## Computed density and volume per atom of crystals of three elements

For 12 crystals of three elements, the density and volume per atom given below were calculated with HSE06 using the unnamed plane-wave code. The mean atomic mass is given by the composition alone and requires no calculation of the crystal.

| crystal | density (g/cm³) | volume per atom (Å³) | mean atomic mass (u) |
|---|---|---|---|
| GeSiC2 (P-4m2) | 4.7 | 11.044 | 31.2 |
| GaAlN2 (Cmmm) | 4.6 | 11.344 | 31.2 |
| NbV2C (Cmcm) | 7.4 | 11.652 | 51.7 |
| MnSnO3 (R-3) | 6.1 | 12.044 | 44.3 |
| HfSnO4 (I4_1md) | 8.1 | 12.335 | 60.2 |
| SrCuO2 (P4/mmm) | 5.8 | 13.188 | 45.8 |
| Nb2CuRu (Cmmm) | 9.5 | 15.250 | 87.6 |
| TiTa4Mo (C2/m) | 13.8 | 17.457 | 144.6 |
| MgNi2Te3 (P6_322) | 7.1 | 20.559 | 87.4 |
| InAu2Bi (P-6m2) | 12.4 | 24.056 | 179.4 |
| Ca2ZnTe3 (P6_322) | 4.9 | 30.001 | 88.1 |
| Sr5TeSe4 (I4/m) | 4.5 | 32.177 | 88.2 |

Of all entries, the largest volume per atom belongs to Sr5TeSe4 (32.177 Å³) and the smallest volume per atom to GeSiC2 (11.044 Å³). In most pairs of crystals, the one whose volume per atom is larger also has the higher mean atomic mass. Take Ca2ZnTe3 and TiTa4Mo. The volume per atom of Ca2ZnTe3 is larger, 30.001 Å³ against 17.457 Å³, but its mean atomic mass, 88.1 u, is lower than that of TiTa4Mo, 144.6 u. Averaged over the 3 crystals that contain tellurium, the volume per atom is 27.579 Å³, compared with 14.263 Å³ for the remaining entries.